**Elastic constant C44, longitudinal speed of sound and maximum zone-centre phonon frequency without LO shift of crystals of space group R3 that contain oxygen**

The table lists elastic constant C44, longitudinal speed of sound and maximum zone-centre phonon frequency without LO shift for 17 crystals of space group R3 that contain oxygen, calculated with SevenNet-0+D3(BJ) in SevenNet.

| crystal | C44 (GPa) | longitudinal speed of sound (km/s) | max. phonon at Γ, no LO shift (cm⁻¹) |
|---|---|---|---|
| Al3InO6 | 91.1 | 8.130 | 699 |
| Mg2SiGeO6 | 83.1 | 8.478 | 743 |
| Lu2AlGaO6 | 79.7 | 6.083 | 659 |
| Mg2TiSiO6 | 79.2 | 8.745 | 733 |
| Y2AlGaO6 | 78.4 | 6.649 | 712 |
| Mg2HfGeO6 | 71.1 | 6.429 | 679 |
| Mg2SiSnO6 | 69.3 | 7.605 | 692 |
| Mg2GeSnO6 | 66.3 | 7.030 | 645 |
| MgZnSi2O6 | 62.4 | 8.153 | 790 |
| Sc3BiO6 | 61.8 | 6.226 | 627 |
| MgHf2ZnO6 | 53.8 | 5.518 | 647 |
| LaY2ScO6 | 53.5 | 6.321 | 582 |
| MgZnSn2O6 | 44.5 | 6.095 | 602 |
| LaYAlGaO6 | 44.5 | 6.339 | 713 |
| Zn2GeSnO6 | 20.6 | 5.767 | 622 |
| Zn2SiSnO6 | 19.3 | 6.067 | 675 |
| LiTa2AuO6 | 18.6 | 4.020 | 898 |

At the top of the longitudinal speed of sound range is Mg2TiSiO6 with 8.745 km/s. At the bottom is LiTa2AuO6 with 4.020 km/s. Elastic constant C44 and longitudinal speed of sound tend to rise together: where elastic constant C44 is higher, longitudinal speed of sound is usually higher. Lu2AlGaO6 and MgZnSi2O6 break the pattern. Elastic constant C44: 79.7 GPa for Lu2AlGaO6, 62.4 GPa for MgZnSi2O6. Longitudinal speed of sound: 6.083 km/s for Lu2AlGaO6, 8.153 km/s for MgZnSi2O6, so the longitudinal speed of sound of Lu2AlGaO6 is lower. Similar elastic constant C44 does not mean similar longitudinal speed of sound. Lu2AlGaO6: 79.7 GPa, 6.083 km/s. Mg2TiSiO6: 79.2 GPa, 8.745 km/s. The 5 crystals that contain silicon have a mean longitudinal speed of sound of 7.810 km/s. The others average 6.217 km/s.